# Calculated volume per atom, density and formation energy of crystals of three elements

The following table collects volume per atom, density and formation energy for 8 crystals of three elements. These are calculated values, obtained with PBE+D3(BJ) using VASP. The column with the mean atomic mass is not calculated. Its values follow from the formula of each crystal.

| crystal | structure | mean atomic mass (u) | volume per atom (Å³) | density (g/cm³) | formation energy (eV/atom) |
|---|---|---|---|---|---|
| ZnPO3 | R3 | 28.87 | 14.521 | 3.3 | -1.53 |
| WSnS4 | P-3m1 | 71.80 | 19.555 | 6.1 | -0.48 |
| In2NiBi2 | I4mm | 141.26 | 24.079 | 9.7 | 0.04 |
| ZnCuO2 | P3m1 | 40.23 | 11.813 | 5.7 | -0.88 |
| Sc3TeSe2 | P-3m1 | 70.07 | 23.354 | 5.0 | -1.35 |
| Pt2SnTe6 | P-3m1 | 141.61 | 26.021 | 9.0 | -0.32 |
| Ti3SnS8 | P-3m1 | 43.23 | 19.308 | 3.7 | -1.13 |
| ScAuO2 | P3m1 | 68.48 | 15.275 | 7.4 | -1.65 |

Of all the crystals listed, Pt2SnTe6 has the largest volume per atom, at 26.021 Å³. The smallest volume per atom belongs to ZnCuO2, at 11.813 Å³. There is a tendency in the table for the mean atomic mass to be higher where the volume per atom is larger. ZnPO3 and ZnCuO2 are one example that goes against this tendency. ZnPO3 has the larger volume per atom (14.521 Å³ against 11.813 Å³), but its mean atomic mass is lower: 28.87 u against 40.23 u. The mean volume per atom is 13.870 Å³ for the 3 crystals that contain oxygen, and 22.463 Å³ for those that do not.